**Crystals of three elements: shear modulus, elastic constant C44 and minimum direct gap**

Each of the 9 crystals of three elements in this table has its shear modulus, elastic constant C44 and minimum direct gap given, calculated with TPSS in VASP.

\begin{tabular}{lrrrr}
\hline
crystal & structure & shear modulus (GPa) & C44 (GPa) & minimum direct gap (eV) \\
\hline
PbTiO3 & cubic perovskite & 101.7 & 100 & 1.6 \\
TaFeSb & half-Heusler & 94.5 & 80 & 1.6 \\
HfPbO3 & cubic perovskite & 91.6 & 72 & 2.5 \\
PbZrO3 & cubic perovskite & 82.1 & 64 & 2.4 \\
Al4SbAs3 & P-43m & 37.4 & 48 & 0.8 \\
HfTeF2 & P4/mmm & 39.8 & 22 & 0.3 \\
LiRuN & P6\_3mc & 30.8 & 21 & 1.0 \\
NaLiCl2 & P4/mmm & 17.6 & 16 & 5.7 \\
KPbF3 & cubic perovskite & 14.8 & 7 & 3.2 \\
\hline
\end{tabular}

The elastic constant C44 ranges from 7 GPa for KPbF3 up to 100 GPa for PbTiO3. Crystals with a higher elastic constant C44 mostly have a higher shear modulus too. Compare Al4SbAs3 and HfTeF2. The elastic constant C44 of Al4SbAs3 is higher, 48 GPa against 22 GPa, but its shear modulus is lower: 37.4 GPa against 39.8 GPa. Of the crystals here, 3 contain oxygen. The elastic constant C44 averages 79 GPa among them and 32 GPa among the rest.